The density of states near the Fermi level and work function of 11 films with (10-11) faces are tabulated below. I obtained them from calculations with PBE, carried out in GPAW.

| crystal | crystal structure | film | DOS within 0.2 eV of the Fermi level (states/eV per atom) | work function (eV) |
|---|---|---|---|---|
| SrAg4As2(10-11) | R-3m | 3.9 Å | 0.348 | 3.32 |
| NaIn2(10-11) | P6/mmm | 13.8 Å | 0.453 | 3.38 |
| LiMg5(10-11) | – | 11 Å, Li at the surface | 0.436 | 3.49 |
| Mg(10-11) | – | 11 Å, Mg at the surface | 0.415 | 3.65 |
| Mg5Zn(10-11) | – | 11 Å, Zn at the surface | 0.472 | 3.79 |
| Zr(10-11) | – | 10 Å, Zr at the surface | 1.518 | 3.84 |
| Mg5Cd(10-11) | – | 11 Å, Cd at the surface | 0.416 | 3.85 |
| Ge2Sn(10-11) | P-3m1 | 7.0 Å, H-capped | 0.041 | 4.29 |
| Cu(10-11) | hcp | 7.9 Å | 0.341 | 4.62 |
| PtAs2(10-11) | P-3m1 | 7.8 Å | 0.443 | 4.70 |
| Rh(10-11) | hcp | 8.3 Å | 1.846 | 5.08 |

Rh(10-11) has the highest density of states near the Fermi level in the table, at 1.846 states/eV per atom, and Ge2Sn(10-11) the lowest density of states near the Fermi level, at 0.041 states/eV per atom. Density of states near the Fermi level and work function do not appear to be related in any obvious way here.